## How carbon interstitials compare in maximum shift of a host atom and defect formation energy

Here we compare 12 carbon interstitials by their maximum shift of a host atom and defect formation energy. Every value comes from a PET-OMat-S calculation in UPET.

```
crystal	crystal structure	defect	max. shift of a host atom (Å)	defect formation energy (eV)
Ta5NbN6	Pm	C interstitial, cell of 25 atoms	2.2	3.0
Mo2BC	R-3m	C interstitial, cell of 29 atoms	1.8	1.4
TiN	rock salt	C interstitial, cell of 33 atoms	1.3	5.5
CaGa2	P6_3/mmc	C interstitial, cell of 25 atoms	0.8	2.0
Ti4TeS3	P-6m2	C interstitial, cell of 33 atoms	0.8	2.2
Ge7C	C2/m	C interstitial, cell of 33 atoms	0.7	2.3
PaN	rock salt	C interstitial, cell of 33 atoms	0.7	2.7
ZrTa2C3	Pmmn	C interstitial, cell of 25 atoms	0.4	4.5
La2C3	I-43d	C interstitial, cell of 41 atoms	0.3	3.4
RhB	NiAs type	C interstitial, cell of 33 atoms	0.3	4.0
VB2	P6/mmm	C interstitial, cell of 25 atoms	0.2	5.9
Al	fcc	C interstitial, cell of 37 atoms	0.1	1.1
```

The C interstitial in Ta5NbN6 has the largest maximum shift of a host atom in the table, 2.2 Å, while the C interstitial in Al has the smallest, 0.1 Å. In these crystals, the maximum shift of a host atom does not follow the defect formation energy in any clear way. Among the crystals, 3 contain nitrogen. Their mean maximum shift of a host atom is 1.4 Å, against 0.6 Å for all the others. All defects here carry no charge, and their energies assume that atoms are exchanged with the pure elements.